# Calculated maximum shift of a host atom, maximum gap near the Fermi level and outward shift of the neighbours of germanium vacancies

Calculated maximum shift of a host atom, maximum gap near the Fermi level and outward shift of the neighbours are tabulated for 7 germanium vacancies. Calculations were done with PBEsol in GPAW.

```
crystal   crystal structure                                             defect  max. shift of a host atom (Å)  max. gap near the Fermi level (eV)  mean outward shift of neighbours (Å)
GeSeS                     –                Ge vacancy, sheet, cell of 35 atoms                          0.806                                0.26                                  -0.1
GeC                       –                Ge vacancy, sheet, cell of 31 atoms                          0.058                                0.92                                  -0.1
Cs2GeCl6              Fm-3m                       Ge vacancy, cell of 35 atoms                          0.715                                0.69                                   0.0
Si2GeN4                  Cc                       Ge vacancy, cell of 27 atoms                          0.108                                2.67                                   0.0
Ge2PBr                    –  Ge vacancy (5-fold site), sheet, cell of 31 atoms                          0.369                                0.69                                   0.0
Ge3SnO8                  P2         Ge vacancy (site 1 of 3), cell of 23 atoms                          0.219                                1.52                                   0.1
Ge2SeS                   Cm         Ge vacancy (site 2 of 2), cell of 35 atoms                          0.233                                0.23                                   0.1
```

Of all entries, the Ge vacancy in GeSeS has the largest maximum shift of a host atom (0.806 Å) and the Ge vacancy in GeC the smallest (0.058 Å). A tendency is seen: as the maximum shift of a host atom rises, the maximum gap near the Fermi level mostly falls. The trend is not followed by the Ge vacancy in Cs2GeCl6 and the Ge vacancy in Ge2SeS. The maximum shift of a host atom of the Ge vacancy in Cs2GeCl6 is larger (0.715 Å, against 0.233 Å for the Ge vacancy in Ge2SeS), while the maximum gap near the Fermi level of the Ge vacancy in Cs2GeCl6, at 0.69 eV, is larger than the 0.23 eV of the Ge vacancy in Ge2SeS.